Crystals that contain selenium: mean nearest-neighbour distance, density and band gap

Each row holds one of 14 crystals that contain selenium. The columns give the mean nearest-neighbour distance, density and band gap, calculated with PBEsol in Quantum ESPRESSO.

```
crystal       structure  mean nearest-neighbour distance (Å)  density (g/cm³)  band gap (eV)
GaAuSe2            P3m1                                 2.47             7.04          0.000
ZnSeO3             Pnma                                 1.81             5.66          3.537
OsSnSe           Pmn2_1                                 2.50            11.09          0.559
Zr4TeSeN4          C2/m                                 2.30             6.66          0.000
MgHgSe2          P6_3mc                                 2.60             5.77          0.190
MnSeO3             Pnma                                 1.82             5.03          0.950
MgCd2Se3           Imm2                                 2.59             4.89          1.085
MgZn3Cd3Se7         R3m                                 2.50             5.22          0.751
LaNbSe4            C2/c                                 2.59             5.90          0.000
Na2LiCuSe2        P-6m2                                 2.63             3.87          0.278
HgCdSe2          P6_3mc                                 2.65             6.84          0.000
Zn2Cd4Te5Se        Pmm2                                 2.69             5.78          0.619
Zn2Cd2TeSeS2       Amm2                                 2.45             5.24          0.549
Fe2PSe5        I4_1/amd                                 2.37             5.07          0.000
```

In this table, the band gap does not follow the mean nearest-neighbour distance in any clear way. The mean nearest-neighbour distance is almost equal for ZnSeO3 (1.81 Å) and MnSeO3 (1.82 Å). The band gap is 3.537 eV for ZnSeO3 and 0.950 eV for MnSeO3. Zn2Cd4Te5Se has the largest mean nearest-neighbour distance, with 2.69 Å. ZnSeO3 has the smallest, with 1.81 Å.